Listed are 15 crystals of space group I4/mmm that contain sulfur. For each, elastic constant C13 and maximum zone-centre phonon frequency without LO shift were calculated with PET-OMAD-S, using UPET.

```
crystal     C13 (GPa)  max. phonon at Γ, no LO shift (cm⁻¹)
Ta2S5            45.7                                   528
Nb2S5            44.7                                   499
Ba3Sc2S6         27.8                                   398
Ba3Lu2S6         30.1                                   349
TlNi2S2          49.8                                   307
TlCu2S2          35.0                                   286
MgPb2SeS2        19.9                                   264
Cd2SnS3          42.5                                   259
Sn4PbS5          15.9                                   206
Pb5SeS4          11.7                                   201
Pb5Te4S           5.2                                   184
Pb3SeS2          11.1                                   177
ZnPb3Se2S2       23.2                                   174
SnPb2SeS2        11.5                                   171
Ge3Te2S           6.8                                   157
```

A higher elastic constant C13 mostly goes with a higher maximum zone-centre phonon frequency without LO shift. One exception: elastic constant C13 is 42.5 GPa for Cd2SnS3 and 27.8 GPa for Ba3Sc2S6, while maximum zone-centre phonon frequency without LO shift is 259 cm⁻¹ for Cd2SnS3 and 398 cm⁻¹ for Ba3Sc2S6, so the maximum zone-centre phonon frequency without LO shift of Cd2SnS3 is lower despite its higher elastic constant C13. The 7 crystals that contain lead have a mean elastic constant C13 of 14.1 GPa. For the others, the mean is 35.3 GPa. Of all entries, TlNi2S2 has the highest elastic constant C13, at 49.8 GPa, and Pb5Te4S the lowest, at 5.2 GPa.